For 8 crystals of three elements, density and effective electron mass were calculated with PBEsol+D3(BJ) using GPAW. The results are listed below.

| crystal | structure | density (g/cm³) | electron mass (mₑ) |
|---|---|---|---|
| NaICl2 | R-3m | 3.4 | 0.87 |
| NaCdF3 | cubic perovskite | 3.9 | 0.47 |
| Na5Li3O4 | P-43m | 2.4 | 0.42 |
| GaAlP2 | P3m1 | 3.3 | 0.35 |
| MgSiP2 | I-42d | 2.4 | 0.34 |
| CsSnAs | P6_3mc | 5.5 | 0.17 |
| B4PN3 | P-6m2 | 2.4 | 0.09 |
| AlGa2Sb3 | P3m1 | 5.3 | 0.04 |

Density does not follow effective electron mass in any clear way across this table. Mean density is 2.7 g/cm³ for the 3 crystals that contain phosphorus and 4.1 g/cm³ for the rest.